### Crystals of space group I4_1/amd: density and volume per atom

Calculations with PBE in VASP 6.6.1 give the density and volume per atom of the 9 crystals of space group I4_1/amd shown in the table. The mean atomic mass column is derived from the formula of each crystal, not calculated. With PBE, volumes tend to be slightly too large, and densities correspondingly slightly too low.

```
crystal  density (g/cm³)  volume per atom (Å³)  mean atomic mass (u)
In                  6.63                 28.74                 114.8
V                   6.02                 14.05                  50.9
SrNb                5.69                 26.35                  90.3
I                   4.84                 43.57                 126.9
ZrSi2               4.73                 17.25                  49.1
Ti                  4.55                 17.45                  47.9
VSi2                3.87                 15.31                  35.7
SnS3                2.86                 31.23                  53.7
SiS4                2.43                 21.40                  31.3
```

As a rule, though not without exception, a crystal with a larger volume per atom also has a higher mean atomic mass. An exception: SiS4 has a larger volume per atom than V (21.40 Å³ and 14.05 Å³), but the mean atomic mass of SiS4, 31.3 u, is lower than that of V, 50.9 u. Of all entries, I has the largest volume per atom (43.57 Å³) and V the smallest (14.05 Å³). Averaged over the 3 crystals that contain silicon, the volume per atom is 17.99 Å³, compared with 26.90 Å³ for the remaining crystals.